So what's in the table: 10 films with (11-20) faces that contain phosphorus, with mean nearest-neighbour distance, ionisation energy and surface energy for each, worked out using r2SCAN in VASP.

```
crystal            crystal structure   film  mean nearest-neighbour distance (Å)  ionisation energy (eV)  surface energy (J/m²)
In2AsP(11-20)                   P3m1  4.2 Å                                 2.51                     5.7                    0.5
Ga3In2As4P(11-20)                R3m  4.1 Å                                 2.41                     5.5                    0.5
Ga2SbP(11-20)                   P3m1  6.1 Å                                 2.41                     5.2                    0.5
Ba2PCl(11-20)                   R-3m  4.6 Å                                 2.98                     3.0                    0.5
GaInP2(11-20)                   P3m1  6.0 Å                                 2.38                     5.7                    0.7
AlGaIn3P5(11-20)                 R3m  8.1 Å                                 2.41                     5.6                    0.7
Al5SbAs3P(11-20)                 R3m  8.1 Å                                 2.43                     5.4                    0.8
GaAlP2(11-20)                   P3m1  7.7 Å                                 2.32                     5.9                    0.9
Al2InP3(11-20)                  P3m1  6.0 Å                                 2.36                     5.7                    0.9
CaCuP(11-20)                P6_3/mmc  8.0 Å                                 2.45                     3.7                    1.2
```

GaAlP2(11-20) has the highest ionisation energy here, 5.9 eV. At the other end is Ba2PCl(11-20), with 3.0 eV. Crystals with a larger mean nearest-neighbour distance mostly have a lower ionisation energy. One exception is In2AsP(11-20) against Ga2SbP(11-20): In2AsP(11-20) has the larger mean nearest-neighbour distance (2.51 Å versus 2.41 Å), but its ionisation energy is higher, 5.7 eV versus 5.2 eV. Al5SbAs3P(11-20) and CaCuP(11-20) have nearly the same mean nearest-neighbour distance, 2.43 Å and 2.45 Å, but their ionisation energy differs clearly: 5.4 eV against 3.7 eV. If you split off the 5 crystals that contain indium, their average ionisation energy is 5.6 eV, compared with 4.6 eV for the others.